Below are 9 films with (100) faces with their surface energy and mean nearest-neighbour distance, each calculated with EAM using LAMMPS 22 Jul 2025.

<table>
<tr><th>crystal</th><th>crystal structure</th><th>film</th><th>surface energy (J/m²)</th><th>mean nearest-neighbour distance (Å)</th></tr>
<tr><td>WMo(100)</td><td>Cmmm</td><td>7.9 Å</td><td>2.767</td><td>2.7219</td></tr>
<tr><td>Fe3Co(100)</td><td>Pmma</td><td>5.9 Å</td><td>1.602</td><td>2.4451</td></tr>
<tr><td>NiPd(100)</td><td>Pmmn</td><td>8.1 Å</td><td>1.810</td><td>2.5345</td></tr>
<tr><td>TaW2(100)</td><td>Fmmm</td><td>8.0 Å</td><td>2.750</td><td>2.7263</td></tr>
<tr><td>W2Mo(100)</td><td>C2/m</td><td>9.5 Å</td><td>2.682</td><td>2.7331</td></tr>
<tr><td>TiW4(100)</td><td>C2/m</td><td>19.2 Å</td><td>3.164</td><td>2.7126</td></tr>
<tr><td>TiW2(100)</td><td>C2/m</td><td>7.8 Å</td><td>2.238</td><td>2.6871</td></tr>
<tr><td>TaW(100)</td><td>C2/m</td><td>11.2 Å</td><td>2.663</td><td>2.7602</td></tr>
<tr><td>FeCo4(100)</td><td>C2/m</td><td>7.1 Å</td><td>2.189</td><td>2.4537</td></tr>
</table>

The mean nearest-neighbour distance is largest for TaW(100) (2.7602 Å) and smallest for Fe3Co(100) (2.4451 Å). The surface energy tends to be higher where the mean nearest-neighbour distance is larger. One exception: TaW(100) has a larger mean nearest-neighbour distance than TiW4(100) (2.7602 Å against 2.7126 Å), while its surface energy is lower (2.663 J/m² against 3.164 J/m²).